### Films with (110) faces that contain aluminium and their density of states near the Fermi level and work function

The following table collects calculated values of the density of states near the Fermi level and work function for 12 films with (110) faces that contain aluminium. Each value was obtained with LDA, as implemented in CP2K. Structural relaxation preceded these calculations and was done with PBE.

\begin{tabular}{lrrrr}
\hline
crystal & crystal structure & film & DOS within 0.2 eV of the Fermi level (states/eV per atom) & work function (eV) \\
\hline
Al3Ag(110) & P2/c & 14.3 Å & 0.328 & 4.392 \\
AlCu2Mo(110) & P4/mmm & 3.9 Å & 0.608 & 4.581 \\
AlNi(110) & CsCl type & 14.3 Å & 0.511 & 4.871 \\
Al2Cu(110) & Immm & 9.0 Å & 0.322 & 4.219 \\
YAlSi(110) & Cmcm & 11.2 Å & 0.455 & 4.226 \\
LaAlGe(110) & I4\_1md & 7.7 Å & 0.514 & 3.732 \\
Al2CoAg(110) & P4/mmm & 8.2 Å & 0.498 & 4.889 \\
Al2CoNi(110) & P4/mmm & 6.1 Å & 0.618 & 4.907 \\
AlCoNi(110) & half-Heusler & 3.9 Å & 1.316 & 4.514 \\
TiAl(110) & P4/mmm & 8.0 Å & 1.100 & 4.132 \\
AlNiCu(110) & half-Heusler & 5.9 Å & 0.357 & 4.658 \\
AlFe(110) & CsCl type & 4.1 Å & 0.917 & 4.476 \\
\hline
\end{tabular}

The density of states near the Fermi level ranges from 0.322 states/eV per atom for Al2Cu(110) to 1.316 states/eV per atom for AlCoNi(110). There is no discernible relation between the density of states near the Fermi level and the work function in these data. AlNi(110) and LaAlGe(110) have nearly the same density of states near the Fermi level, at 0.511 states/eV per atom and 0.514 states/eV per atom. Their work functions, however, differ clearly: 4.871 eV and 3.732 eV.